**Calculated formation energy and volume per atom of crystals of space group P2_1/c that contain fluorine**

The table lists the formation energy and volume per atom of 7 crystals of space group P2_1/c that contain fluorine, calculated with PET-MAD-S 1.6 in UPET.

```
crystal   formation energy (eV/atom)  volume per atom (Å³)
CuF2                           -1.71                  11.4
LiScN2F2                       -2.09                  11.6
Na3ScF6                        -3.55                  12.9
LiAgF4                         -1.87                  13.0
Na3InF6                        -2.97                  13.3
Na3LuF6                        -3.55                  13.5
Na3YF6                         -3.55                  14.0
```

Crystals with a higher formation energy mostly had a smaller volume per atom. One exception was Na3InF6: its formation energy was higher than that of Na3ScF6 (-2.97 eV/atom against -3.55 eV/atom), yet its volume per atom was larger (13.3 Å³ against 12.9 Å³). For volume per atom, the extremes were Na3YF6 at 14.0 Å³ and CuF2 at 11.4 Å³.